The rows hold 14 crystals of space group I4/mmm. Their volume per atom and density are calculated values, obtained with PBE in VASP 6.6.1. Mean atomic mass comes from the formula alone, not from the calculations.

<table>
<tr><th>crystal</th><th>volume per atom (Å³)</th><th>density (g/cm³)</th><th>mean atomic mass (u)</th></tr>
<tr><td>CaBe3</td><td>13.8</td><td>2.0</td><td>16.78</td></tr>
<tr><td>Mg3O</td><td>16.8</td><td>2.2</td><td>22.23</td></tr>
<tr><td>Zn2BeO3</td><td>14.3</td><td>3.6</td><td>31.29</td></tr>
<tr><td>Al4Co</td><td>14.6</td><td>3.8</td><td>33.37</td></tr>
<tr><td>Al4As</td><td>18.9</td><td>3.2</td><td>36.57</td></tr>
<tr><td>Mg2HfO4</td><td>13.0</td><td>5.3</td><td>41.59</td></tr>
<tr><td>CdTeS4</td><td>22.5</td><td>4.5</td><td>61.38</td></tr>
<tr><td>GaGe2</td><td>21.6</td><td>5.5</td><td>71.66</td></tr>
<tr><td>Sr2MgTe3</td><td>34.5</td><td>4.7</td><td>97.06</td></tr>
<tr><td>Cs3N</td><td>36.0</td><td>4.8</td><td>103.18</td></tr>
<tr><td>GaSn3</td><td>26.1</td><td>6.8</td><td>106.46</td></tr>
<tr><td>Hf2SnS2</td><td>21.1</td><td>8.5</td><td>107.96</td></tr>
<tr><td>Ho2O</td><td>24.5</td><td>7.8</td><td>115.29</td></tr>
<tr><td>SmTa3Cl2</td><td>19.9</td><td>10.6</td><td>127.35</td></tr>
</table>

No crystal in the table exceeds Cs3N in volume per atom, at 36.0 Å³. None falls below Mg2HfO4, at 13.0 Å³. Where the mean atomic mass is higher, the volume per atom is mostly larger too. SmTa3Cl2 breaks the tendency. With 127.35 u, its mean atomic mass is higher than the 97.06 u of Sr2MgTe3. Its volume per atom of 19.9 Å³ is smaller than the 34.5 Å³ of Sr2MgTe3.